Below, the outward shift of the neighbours, defect formation energy and maximum shift of a host atom are listed for 13 aluminium vacancies. These values were obtained from calculations with MACE-MPA-0+D3(BJ) in MACE.

| crystal | crystal structure | defect | mean outward shift of neighbours (Å) | defect formation energy (eV) | max. shift of a host atom (Å) |
|---|---|---|---|---|---|
| Al5AsP4 | R3m | Al vacancy (site 3 of 5), cell of 69 atoms | -0.150 | 3.61 | 0.170 |
| AlN | wurtzite | Al vacancy, −0.5% biaxial strain in the (0001) plane, cell of 35 atoms | 0.167 | 5.72 | 0.193 |
| AlGaIn2P4 | I-4 | Al vacancy, cell of 31 atoms | -0.192 | 3.47 | 0.194 |
| Al3GaIn2N6 | Cm | Al vacancy (site 1 of 3), cell of 35 atoms | 0.197 | 8.99 | 0.270 |
| Al2InSb3 | P3m1 | Al vacancy (site 2 of 2), cell of 23 atoms | -0.265 | 1.47 | 0.277 |
| AlAs | zinc blende | Al vacancy, cell of 31 atoms | -0.280 | 3.51 | 0.280 |
| ScAl2GaO6 | Cm | Al vacancy (site 2 of 2), cell of 29 atoms | 0.113 | 12.60 | 0.287 |
| AlGa2Sb3 | P3m1 | Al vacancy, cell of 23 atoms | -0.290 | 1.45 | 0.299 |
| Al5InSb6 | C222 | Al vacancy (site 2 of 3), cell of 23 atoms | -0.287 | 1.50 | 0.332 |
| ScAlGa2N4 | P-42m | Al vacancy, cell of 31 atoms | 0.323 | 7.44 | 0.342 |
| Al4BAs5 | R3m | Al vacancy (site 3 of 4), cell of 39 atoms | -0.308 | 3.36 | 0.365 |
| Al2CuAgSe4 | I-4 | Al vacancy (site 1 of 2), cell of 31 atoms | -0.223 | 3.14 | 0.406 |
| AlInAsP | P3m1 | Al vacancy, cell of 35 atoms | -0.146 | 3.12 | 0.587 |

- Of all crystals listed, the Al vacancy in ScAlGa2N4 has the largest outward shift of the neighbours, at 0.323 Å, and the Al vacancy in Al4BAs5 the smallest, at -0.308 Å.
- A tendency can be seen for the outward shift of the neighbours to be larger where the defect formation energy is higher.
- An exception is seen with the Al vacancy in AlAs and the Al vacancy in AlInAsP: the Al vacancy in AlAs has the higher defect formation energy (3.51 eV against 3.12 eV), yet its outward shift of the neighbours (-0.280 Å) is smaller than that of the Al vacancy in AlInAsP (-0.146 Å).
- Averaged over the 3 crystals that contain nitrogen, the outward shift of the neighbours comes to 0.229 Å. The other crystals give a mean of -0.203 Å.

Neutral defects were assumed throughout, with energies referred to exchange of atoms with the pure elements.